## Films that contain hydrogen: calculated electron affinity, ionisation energy and band gap

We begin with a table of 10 films that contain hydrogen. It shows the electron affinity, ionisation energy and band gap of each crystal, calculated in GPAW with HSE06@PBE. Before these calculations were made, the structures were relaxed with PBE.

```
crystal         crystal structure                   film  electron affinity (eV)  ionisation energy (eV)  band gap (eV)
CaGaGeH(11-20)               P3m1                  4.2 Å                   3.180                   4.185           1.00
Cs3HBr2(11-20)              P-6m2                  7.3 Å                   1.087                   4.188           3.10
SrH2(111)                fluorite                  6.8 Å                   1.848                   4.975           3.13
RbH(001)                rock salt                 15.1 Å                   0.667                   4.247           3.58
CaMgH4(100)                P2_1/m                 11.5 Å                   2.713                   6.477           3.76
Na3HF2(100)                  C2/m                  5.0 Å                   0.931                   5.074           4.14
CaHCl(11-20)             P6_3/mmc                  5.8 Å                   1.095                   5.290           4.19
AlH3(010)                    Pnnm                  3.7 Å                   2.543                   6.966           4.42
MgH2(001)                  rutile                 12.0 Å                   1.721                   6.193           4.47
Mg2HF3(100)                     –  9 Å, H at the surface                   1.747                   7.415           5.67
```

Broadly speaking, the band gap increases with the ionisation energy in this set, so that a higher ionisation energy generally means a larger band gap. The tendency does not hold for every pair. Compare CaMgH4(100) and CaHCl(11-20): CaMgH4(100) has the higher ionisation energy (6.477 eV against 5.290 eV), while its band gap is smaller (3.76 eV against 4.19 eV). If we separate the 3 crystals that contain magnesium from the rest, we find an average ionisation energy of 6.695 eV for this group and 4.989 eV for the remaining crystals.